Computed values of ionisation energy and band gap for sheets that contain sulfur

The following table holds calculated ionisation energy and band gap for 9 sheets that contain sulfur. The calculations used PBE and were run in GPAW. Before these calculations, the structures were relaxed with PBE+D3(BJ).

```
crystal                    form  ionisation energy (eV)  band gap (eV)
SnS2               single layer                     6.8            1.6
ZrS2                   4 layers                     6.3            0.9
HfTiS4                 2 layers                     6.0            0.3
PtS2        parallel, S over Pt                     5.9            1.2
GaS                    3 layers                     5.8            1.9
Sb2S3                  2 layers                     5.7            1.0
ZrHf3Se4S4             2 layers                     5.7            0.5
Ga2SeS                 4 layers                     5.6            1.5
W2Se3S                 2 layers                     4.7            1.2
```

No crystal here exceeds GaS in band gap, and none falls below HfTiS4. No tendency connects the band gap with the ionisation energy among these crystals.